Computed band gap, electron affinity, mean nearest-neighbour distance and ionisation energy for films that contain oxygen

Using Quantum ESPRESSO at the PBEsol level, we calculated the band gap, electron affinity, mean nearest-neighbour distance and ionisation energy of 19 films that contain oxygen. The table summarizes the results.

| crystal | crystal structure | film | band gap (eV) | electron affinity (eV) | mean nearest-neighbour distance (Å) | ionisation energy (eV) |
|---|---|---|---|---|---|---|
| YOF(100) | P4/nmm | 9.5 Å | 3.73 | 1.222 | 2.226 | 5.0 |
| SrCa3O4(11-20) | R-3m | 8.6 Å | 1.97 | 1.439 | 2.307 | 3.4 |
| CaAl2O4(010) | P2_1/m | 7.5 Å | 3.99 | 1.476 | 1.934 | 5.5 |
| CaMgO4(001) | P2_1/c | 10.3 Å | 3.08 | 1.509 | 1.725 | 4.6 |
| MgO(001) | rock salt | 8.4 Å | 3.61 | 1.666 | 2.099 | 5.3 |
| HfO2(100) | – | 7 Å, O at the surface | 3.74 | 2.033 | 2.009 | 5.8 |
| Na3VO4(100) | I-42m | 12.5 Å | 2.50 | 2.913 | 1.912 | 5.4 |
| Zr4HfO10(100) | I4/m | 8.0 Å | 0.83 | 3.250 | 2.008 | 4.1 |
| HfTiO4(001) | C2/m | 21.7 Å | 2.88 | 3.962 | 1.941 | 6.8 |
| TiO2(001) | P4_2/mnm | 4.4 Å | 1.43 | 3.967 | 1.861 | 5.4 |
| InCuO2(11-20) | P6_3/mmc | 8.3 Å | 0.30 | 4.272 | 1.892 | 4.6 |
| TiSiO4(100) | C2/m | 13.3 Å | 1.50 | 4.321 | 1.795 | 5.8 |
| AlInO3(10-10) | P6_3/mmc | 8.5 Å | 1.42 | 4.357 | 1.906 | 5.8 |
| Mg2Cd3O5(001) | – | 12 Å, Mg at the surface | 0.54 | 4.401 | 2.195 | 4.9 |
| NbCrO4(100) | I-4m2 | 3.9 Å | 0.46 | 4.599 | 1.875 | 5.1 |
| Hf3Se2O4(001) | – | 8 Å, Se at the surface | 0.95 | 4.865 | 2.155 | 5.8 |
| Zr2SeO3(100) | – | 10 Å, Se at the surface | 0.62 | 5.076 | 2.134 | 5.7 |
| AgReO4(001) | I4_1/a | 8.5 Å | 1.94 | 5.182 | 1.859 | 7.1 |
| SnO2(101) | rutile | 10.7 Å | 0.76 | 6.555 | 2.032 | 7.3 |

The largest band gap belongs to CaAl2O4(010) (3.99 eV), the smallest to InCuO2(11-20) (0.30 eV). A larger band gap mostly goes with a smaller electron affinity. Compared with InCuO2(11-20), AgReO4(001) has a larger band gap, 1.94 eV against 0.30 eV, and nevertheless a larger electron affinity, 5.182 eV against 4.272 eV.